Below are maximum atomic spin moment and density of states near the Fermi level of 7 crystals of space group C2/m. They come from LAK calculations run in VASP. The crystal structures were relaxed beforehand with PBEsol. The mean atomic mass is not a result of the calculations. It follows from the formula.

| crystal | max. spin moment of an atom (μB) | mean atomic mass (u) | DOS within 0.2 eV of the Fermi level (states/eV per atom) |
|---|---|---|---|
| V2TeSe | 2.41 | 77.11 | 0.304 |
| Ni2PdPt | 1.06 | 104.72 | 0.418 |
| Fe3Se4 | 2.44 | 69.06 | 0.440 |
| CoCu | 1.91 | 61.24 | 0.560 |
| FePd3 | 3.43 | 93.78 | 0.692 |
| Fe2PdPt | 3.17 | 103.30 | 0.697 |
| FeNi3 | 3.04 | 57.98 | 0.824 |

On the whole, the density of states near the Fermi level follows the maximum atomic spin moment upward. One exception involves FePd3 and FeNi3. Of the two, FePd3 has the larger maximum atomic spin moment, 3.43 μB to 3.04 μB. Its density of states near the Fermi level, at 0.692 states/eV per atom, is lower than the 0.824 states/eV per atom of FeNi3. FeNi3 has the highest density of states near the Fermi level in the table, at 0.824 states/eV per atom. V2TeSe has the lowest, at 0.304 states/eV per atom.